**Table of elastic constant C33, formation energy and elastic constant C44 for crystals that contain tin**

The table lists the elastic constant C33, formation energy and elastic constant C44 of 13 crystals that contain tin. All values were calculated with PET-MAD-S 1.6 in UPET.

```json
[
  {"crystal": "TiSn3TeS7", "structure": "R3m", "C33 (GPa)": 97.8, "formation energy (eV/atom)": -0.696, "C44 (GPa)": 26.6},
  {"crystal": "LaSnPb2", "structure": "P4/mmm", "C33 (GPa)": 53.4, "formation energy (eV/atom)": -0.576, "C44 (GPa)": 15.8},
  {"crystal": "Tl2SnAs2S6", "structure": "P-3", "C33 (GPa)": 31.6, "formation energy (eV/atom)": -0.421, "C44 (GPa)": 9.6},
  {"crystal": "Cd2SnTe3", "structure": "I4/mmm", "C33 (GPa)": 83.7, "formation energy (eV/atom)": -0.371, "C44 (GPa)": 19.6},
  {"crystal": "Pd4SiSn3", "structure": "R3", "C33 (GPa)": 153.5, "formation energy (eV/atom)": -0.350, "C44 (GPa)": 17.4},
  {"crystal": "AgAuPd2Sn2", "structure": "P-3m1", "C33 (GPa)": 174.9, "formation energy (eV/atom)": -0.224, "C44 (GPa)": 4.5},
  {"crystal": "Ru4SiSn3", "structure": "R3", "C33 (GPa)": 262.8, "formation energy (eV/atom)": -0.115, "C44 (GPa)": 56.7},
  {"crystal": "AgAuPdSn2", "structure": "P3m1", "C33 (GPa)": 117.5, "formation energy (eV/atom)": -0.097, "C44 (GPa)": 4.3},
  {"crystal": "CuAu2Sn3", "structure": "P6_3/mmc", "C33 (GPa)": 150.0, "formation energy (eV/atom)": -0.087, "C44 (GPa)": 24.1},
  {"crystal": "Si6Ge9Sn", "structure": "P3m1", "C33 (GPa)": 152.3, "formation energy (eV/atom)": 0.044, "C44 (GPa)": 35.6},
  {"crystal": "Si4GeSn5", "structure": "R3m", "C33 (GPa)": 114.1, "formation energy (eV/atom)": 0.194, "C44 (GPa)": 23.8},
  {"crystal": "SiSnC2", "structure": "I-42d", "C33 (GPa)": 280.3, "formation energy (eV/atom)": 0.247, "C44 (GPa)": 180.7},
  {"crystal": "NbSiGe2Sn2C2", "structure": "P3m1", "C33 (GPa)": 191.7, "formation energy (eV/atom)": 0.499, "C44 (GPa)": 31.7}
]
```

The highest formation energy in the table belongs to NbSiGe2Sn2C2, with 0.499 eV/atom. The lowest belongs to TiSn3TeS7, with −0.696 eV/atom. The formation energy and the elastic constant C33 tend to rise together. This holds for most, though not necessarily all, entries. Si4GeSn5 does not fit this pattern when set beside AgAuPd2Sn2. Its formation energy is higher, 0.194 eV/atom against −0.224 eV/atom. Its elastic constant C33 is lower, 114.1 GPa against 174.9 GPa. The mean formation energy is 0.246 eV/atom for the 3 crystals that contain germanium. For the rest it is −0.269 eV/atom.